Below are the minimum optical phonon frequency and longitudinal speed of sound for 11 crystals that contain germanium, calculated with PET-OMAD-S as implemented in UPET.

| crystal | structure | min. optical phonon at Γ (cm⁻¹) | longitudinal speed of sound (km/s) |
|---|---|---|---|
| ZrPdGe | half-Heusler | 183.44 | 4.88 |
| Co4Si3Ge | R3 | 171.52 | 6.92 |
| Si2Ge3SnN8 | Pm | 93.36 | 7.39 |
| Si3Ge | R3m | 84.45 | 6.80 |
| SiGe5 | I-4m2 | 74.73 | 5.06 |
| Si3Ge11 | Cm | 62.24 | 5.14 |
| ZrSi5Ge5C | Cm | 60.91 | 5.55 |
| Ge7C | C2/m | 46.25 | 5.06 |
| Ge5SnPb4 | I-4 | 31.20 | 2.98 |
| TaSi5Ge6 | Pmm2 | 24.63 | 4.87 |
| GePb5C4 | R3m | 23.10 | 3.34 |

Of all the entries, ZrPdGe shows the highest minimum optical phonon frequency (183.44 cm⁻¹) and GePb5C4 the lowest (23.10 cm⁻¹). There is a general tendency for the minimum optical phonon frequency to be higher where the longitudinal speed of sound is higher, with some exceptions. The trend breaks for ZrSi5Ge5C relative to ZrPdGe, where a higher longitudinal speed of sound (5.55 km/s rather than 4.88 km/s) comes with a minimum optical phonon frequency that is lower, namely 60.91 cm⁻¹ rather than 183.44 cm⁻¹.